## Crystals that contain potassium and their band gaps

We calculated the band gaps of 13 crystals that contain potassium with PBEsol in SIESTA. The results are collected in the table below. The crystal structures were relaxed beforehand with a different method, r2SCAN. Unlike the other columns, the mean atomic mass is fixed by the formula and needs no calculation. A band gap from PBEsol is usually smaller than the measured band gap of the same crystal.

```json
[
  {"crystal": "K2PdCl4", "structure": "P4/mmm", "band gap (eV)": 1.42, "mean atomic mass (u)": 46.63},
  {"crystal": "K2TaCl6", "structure": "Fm-3m", "band gap (eV)": 0.00, "mean atomic mass (u)": 52.43},
  {"crystal": "KCu4Se3", "structure": "P4/mmm", "band gap (eV)": 0.00, "mean atomic mass (u)": 66.27},
  {"crystal": "KLaZr2O6", "structure": "I-42m", "band gap (eV)": 3.55, "mean atomic mass (u)": 45.64},
  {"crystal": "KLaNb2O6", "structure": "I-42m", "band gap (eV)": 0.00, "mean atomic mass (u)": 45.98},
  {"crystal": "KZr2AlO6", "structure": "Fm-3m", "band gap (eV)": 0.00, "mean atomic mass (u)": 34.45},
  {"crystal": "KAuC2N2", "structure": "R-3", "band gap (eV)": 2.56, "mean atomic mass (u)": 48.02},
  {"crystal": "K2NaAlF6", "structure": "Fm-3m", "band gap (eV)": 7.09, "mean atomic mass (u)": 24.22},
  {"crystal": "K3TaO8", "structure": "I-42m", "band gap (eV)": 2.99, "mean atomic mass (u)": 35.52},
  {"crystal": "KAsF6", "structure": "R-3", "band gap (eV)": 5.29, "mean atomic mass (u)": 28.50},
  {"crystal": "KCdF3", "structure": "cubic perovskite", "band gap (eV)": 3.01, "mean atomic mass (u)": 41.70},
  {"crystal": "KLiTa2S6", "structure": "Cmmm", "band gap (eV)": 0.00, "mean atomic mass (u)": 60.03},
  {"crystal": "K2TaNbO6", "structure": "Pmm2", "band gap (eV)": 1.67, "mean atomic mass (u)": 44.80}
]
```

The band gap and the mean atomic mass tend to move in opposite directions: a larger band gap usually goes with a lower mean atomic mass. The tendency does not hold for KAuC2N2 and KZr2AlO6. For KAuC2N2, the band gap is 2.56 eV and the mean atomic mass is 48.02 u. For KZr2AlO6, they are 0.00 eV and 34.45 u. So KAuC2N2 has the larger band gap but the higher mean atomic mass. For the 3 crystals that contain fluorine, the mean band gap is 5.13 eV, compared with 1.22 eV for the others.